**Calculated mean nearest-neighbour distance, Debye temperature and longitudinal speed of sound of crystals that contain lithium**

The following data cover 8 crystals that contain lithium. For each crystal they give the mean nearest-neighbour distance, Debye temperature and longitudinal speed of sound, calculated with PBE in Quantum ESPRESSO.

| crystal | mean nearest-neighbour distance (Å) | elastic Debye temperature (K) | longitudinal speed of sound (km/s) |
|---|---|---|---|
| NaLiPtH4 (I-4m2) | 1.8659 | 221 | 2.958 |
| LiInS (P4/mmm) | 2.5585 | 252 | 3.732 |
| NaLiS (half-Heusler) | 2.6904 | 320 | 5.313 |
| LiZnAs (half-Heusler) | 2.5834 | 374 | 4.849 |
| K2LiAlF6 (Fm-3m) | 2.0727 | 391 | 5.115 |
| Li8SeO3 (Pm-3m) | 2.1488 | 528 | 6.365 |
| LiZnN (half-Heusler) | 2.1289 | 640 | 6.869 |
| LiAlC (P6_3/mmc) | 2.1965 | 686 | 8.047 |

NaLiS shows the largest mean nearest-neighbour distance in the table, with 2.6904 Å. NaLiPtH4 lies at the other end, with 1.8659 Å. The mean nearest-neighbour distance and the longitudinal speed of sound do not appear to be related in any clear way in these data.